Below are 12 crystals of space group P3m1 that contain germanium with their longitudinal speed of sound and shear modulus. The values come from calculations with PET-OMat-S, run in UPET.

| crystal | longitudinal speed of sound (km/s) | shear modulus (GPa) |
|---|---|---|
| Ni7Si2Ge2 | 5.466 | 41.2 |
| Co6Ni2SiGe3 | 5.270 | 38.8 |
| Co3Ni4Ge4 | 5.208 | 49.7 |
| Si2Ge3Sn | 4.995 | 38.4 |
| CdGePN | 4.922 | 36.2 |
| GeSn3C2 | 4.401 | 34.2 |
| Co6Pt2SiGe3 | 4.258 | 29.5 |
| TaGe2B | 4.188 | 35.1 |
| Y2Au2GeSn | 3.838 | 41.3 |
| Ge2Sn3Pb | 3.150 | 16.2 |
| GeSn2Te2Se | 2.909 | 16.1 |
| GePb2C | 2.841 | 13.8 |

Co3Ni4Ge4 has the highest shear modulus in the table, 49.7 GPa. GePb2C has the lowest shear modulus, 13.8 GPa. A higher shear modulus goes with a higher longitudinal speed of sound in most cases here. This does not hold for Y2Au2GeSn and CdGePN. Y2Au2GeSn has the higher shear modulus of the two, 41.3 GPa against 36.2 GPa. Its longitudinal speed of sound of 3.838 km/s is lower than the 4.922 km/s of CdGePN. Co3Ni4Ge4 against Ni7Si2Ge2 is a further exception. For Co3Ni4Ge4 the shear modulus is 49.7 GPa, for Ni7Si2Ge2 it is 41.2 GPa, so Co3Ni4Ge4 has the higher shear modulus. The longitudinal speed of sound of Co3Ni4Ge4 is 5.208 km/s, which is lower than 5.466 km/s.

Some of these crystals exist only on paper. Calculations of this kind do not show which ones can be made.